**Table of mean nearest-neighbour distance and band gap for crystals that contain potassium**

I computed the mean nearest-neighbour distance and band gap of 12 crystals that contain potassium at the PBEsol level with GPAW, and the table below summarizes the values.

| crystal | structure | mean nearest-neighbour distance (Å) | band gap (eV) |
|---|---|---|---|
| K6I3N | Fm-3m | 3.01 | 0.000 |
| KCrH3 | cubic perovskite | 2.08 | 0.000 |
| K2NaCoF6 | F-43m | 2.20 | 0.000 |
| KSrFe4As4 | C2/m | 2.48 | 0.000 |
| KSnH3 | cubic perovskite | 2.32 | 0.000 |
| K2PtF4 | Fmmm | 2.23 | 0.000 |
| K2GeSnCl6 | P4/mmm | 2.82 | 0.000 |
| KVF3 | cubic perovskite | 2.23 | 0.546 |
| K3As | Fm-3m | 3.47 | 0.656 |
| K2CuP | Cmcm | 2.76 | 1.076 |
| KC | Immm | 2.11 | 3.211 |
| KYO2 | R-3m | 2.41 | 3.987 |

For these crystals, knowing the mean nearest-neighbour distance says little about the band gap.